# Table of maximum gap near the Fermi level, distance to the site's neighbours and change in volume per atom, point defects in crystals that contain iodine

This table holds calculated maximum gap near the Fermi level, distance to the site's neighbours and change in volume per atom for 6 point defects in crystals that contain iodine. The calculations used rVV10 as implemented in the unnamed code.

```
crystal,crystal structure,defect,max. gap near the Fermi level (eV),mean distance to neighbours (Å),change in volume (%)
ZrI2Cl2,P2/c,"Se-doped, cell of 30 atoms",1.39,2.698,-0.2
BiI,C2/m,"Br-doped, cell of 24 atoms",0.45,3.001,-1.0
GeSnI2Br2,P2/m,"Sb-doped, cell of 24 atoms",1.43,3.082,0.4
Pb3I5Br,P3m1,"Te-doped, cell of 36 atoms",1.62,3.158,-0.8
Ga2SnI6,R3,"Bi-doped, cell of 36 atoms",1.43,3.215,0.1
TlI,Cmcm,"Te-doped, cell of 24 atoms",1.51,3.441,-1.0
```

For Te-doped Pb3I5Br the maximum gap near the Fermi level is 1.62 eV, the largest maximum gap near the Fermi level listed. For Br-doped BiI it is 0.45 eV, the smallest maximum gap near the Fermi level listed. Where the distance to the site's neighbours is larger, the maximum gap near the Fermi level is usually larger too. Br-doped BiI has a larger distance to the site's neighbours than Se-doped ZrI2Cl2 (3.001 Å against 2.698 Å). Its maximum gap near the Fermi level is nevertheless smaller: 0.45 eV against 1.39 eV.